Calculated surface energy and work function of films that contain niobium

Take 12 films that contain niobium. Their surface energy and work function, as listed below, were obtained from r2SCAN calculations in the unnamed plane-wave code.

```
crystal           crystal structure    film  surface energy (J/m²)  work function (eV)
Nb4Sn3(101)                  I4/mmm   3.5 Å                    1.7               3.727
TaNbC2(11-20)                 P-6m2   9.2 Å                    2.4               4.039
NbSi2(100)                   I4/mmm   6.6 Å                    2.3               4.351
NbSiAs(100)                  P4/nmm   5.2 Å                    2.1               4.591
TiNb2Mo3(101)                P4/mmm  12.0 Å                    2.8               3.622
Nb2CN(11-20)                   R-3m   9.5 Å                    2.8               3.517
ScNb2VB4(010)                  Amm2   8.3 Å                    3.3               3.820
Ta2Nb4C3(100)                  C2/m   8.1 Å                    3.7               3.648
Zr3NbC2N2(11-20)               R-3m   6.4 Å                    3.1               3.213
TaNbC(11-20)                   P3m1   4.7 Å                    3.4               3.488
NbGe2(11-20)                 P6_222  10.7 Å                    1.7               4.152
NbWO4(010)                     Cmmm   7.0 Å                    1.2               5.237
```

In the table, Ta2Nb4C3(100) has the highest surface energy. That value is 3.7 J/m². At the other end sits NbWO4(010), with 1.2 J/m². The surface energy and the work function tend to go opposite ways. A higher surface energy usually comes with a smaller work function. There can be exceptions. Compare Ta2Nb4C3(100) with Zr3NbC2N2(11-20). The surface energy is 3.7 J/m² for Ta2Nb4C3(100) and 3.1 J/m² for Zr3NbC2N2(11-20). The work function is 3.648 eV for Ta2Nb4C3(100) and 3.213 eV for Zr3NbC2N2(11-20). So here the trend breaks, since the work function of Ta2Nb4C3(100) is larger. The same thing happens with NbSi2(100) and Nb4Sn3(101). NbSi2(100) has a surface energy of 2.3 J/m², and Nb4Sn3(101) has 1.7 J/m². That gives NbSi2(100) the higher surface energy. But in work function it is 4.351 eV against 3.727 eV, so NbSi2(100)'s work function is larger. Look at the 5 crystals that contain carbon. On average their surface energy is 3.1 J/m². For the rest it is 2.2 J/m².